The table below gives the calculated work function, density of states near the Fermi level and surface energy of 20 films with (110) faces that contain zinc, obtained with PBEsol in VASP 6.6.1.

```
crystal         crystal structure    film  work function (eV)  DOS within 0.2 eV of the Fermi level (states/eV per atom)  surface energy (J/m²)
ZnCo2Ge(110)              Heusler   6.0 Å               4.910                                                        1.0                  1.679
ZnAlIr4B4(110)               C2/m   8.5 Å               4.900                                                        0.6                  2.663
ZnRu2Si(110)               P4/mmm   6.2 Å               4.856                                                        1.0                  2.190
Zn2NiCu(110)                 Pmmm  10.4 Å               4.826                                                        0.4                  1.465
ZnGaNi2(110)               P4/mmm   8.1 Å               4.825                                                        0.5                  1.513
Zn2PdPt(110)                 Pmmm   4.4 Å               4.800                                                        0.3                  1.456
ZnCu(110)               CsCl type  10.3 Å               4.785                                                        0.3                  1.383
ZnCdPt2(110)               P4/mmm   8.2 Å               4.654                                                        0.4                  1.606
ZnNi(110)                  P4/mmm   7.5 Å               4.622                                                        0.5                  1.931
Mn2ZnAl(110)               P4/mmm   5.7 Å               4.377                                                        0.8                  2.037
Ti2ZnSn(110)                 Pmmm   7.1 Å               4.234                                                        1.3                  1.403
Mg2ZnPd(110)               P4/mmm   6.8 Å               4.080                                                        0.3                  1.057
Sc2ZnPt(110)              Heusler   6.9 Å               3.736                                                        0.9                  1.393
Sc2ZnAl(110)              Heusler   4.7 Å               3.617                                                        1.3                  1.486
YZnPt(110)                   I4mm   9.9 Å               3.594                                                        0.5                  0.967
Li2ZnGe(110)                F-43m  10.8 Å               3.349                                                        0.2                  0.772
LaZn2(110)                   Imma   5.9 Å               3.323                                                        0.8                  1.220
Sr3Zn4Sb4(110)               Immm   6.6 Å               3.176                                                        0.3                  0.372
SrZn2Ag(110)               P4/mmm   4.9 Å               3.112                                                        0.6                  0.486
CaHfZnIr(110)               F-43m   4.7 Å               3.050                                                        1.1                  0.833
```

The work function ranges from 3.050 eV for CaHfZnIr(110) to 4.910 eV for ZnCo2Ge(110). The surface energy generally follows the work function: where one is larger, the other is usually higher. Compare Zn2NiCu(110) and Mn2ZnAl(110): 4.826 eV against 4.377 eV for the work function, but 1.465 J/m² against 2.037 J/m² for the surface energy, so the surface energy of Zn2NiCu(110) is lower despite its larger work function. ZnCu(110) and Sc2ZnAl(110) go against the tendency too. Although the work function of ZnCu(110) (4.785 eV) is larger than that of Sc2ZnAl(110) (3.617 eV), the surface energy of ZnCu(110) (1.383 J/m²) is lower than that of Sc2ZnAl(110) (1.486 J/m²).